**Point defects in crystals that contain molybdenum and their calculated substitution energy and density of states near the Fermi level**

The table below lists the substitution energy and density of states near the Fermi level of 12 point defects in crystals that contain molybdenum, all calculated with PBE in Quantum ESPRESSO 7.5.

```
crystal     crystal structure                      defect  substitution energy (eV)  DOS within 0.4 eV of the Fermi level (states/eV per atom)
NbAl6Mo                P4/mmm  Sn-doped, cell of 32 atoms                       1.6                                                      0.382
Mo3Si                   Pm-3n  Zn-doped, cell of 32 atoms                       1.1                                                      0.492
Mo4BP2C                 P-3m1  Cl-doped, cell of 32 atoms                       0.9                                                      0.631
WMo3Si4Ge4               P4mm  Ga-doped, cell of 24 atoms                       0.5                                                      0.231
VMoN2                   P-3m1   W-doped, cell of 32 atoms                       0.2                                                      0.475
Al5CuWMo               P4/mmm  Ta-doped, cell of 32 atoms                       0.1                                                      0.198
ZrMo2             cubic Laves  Hf-doped, cell of 24 atoms                      −0.1                                                      0.629
Ti2MoSi6                 C222  Nb-doped, cell of 36 atoms                      −0.2                                                      0.319
TaMoN                  P4/nmm   O-doped, cell of 24 atoms                      −0.7                                                      0.287
HfMoC                    P3m1   N-doped, cell of 27 atoms                      −1.2                                                      0.553
ZrMoN2                  P-6m2   O-doped, cell of 36 atoms                      −1.5                                                      0.527
MoN                  P6_3/mmc  Ti-doped, cell of 32 atoms                      −3.0                                                      0.378
```

In this table, the density of states near the Fermi level and the substitution energy show no clear relation to each other. Averaged over the 4 crystals that contain nitrogen, the substitution energy is −1.2 eV, compared with 0.3 eV for the remaining crystals. Although Sn-doped NbAl6Mo and Ti-doped MoN are nearly equal in density of states near the Fermi level, at 0.382 states/eV per atom and 0.378 states/eV per atom, they differ clearly in substitution energy, at 1.6 eV and −3.0 eV. The substitution energy is highest for Sn-doped NbAl6Mo, at 1.6 eV, and lowest for Ti-doped MoN, at −3.0 eV. Defect energies are for atoms exchanged with the pure elements, and the defects are neutral.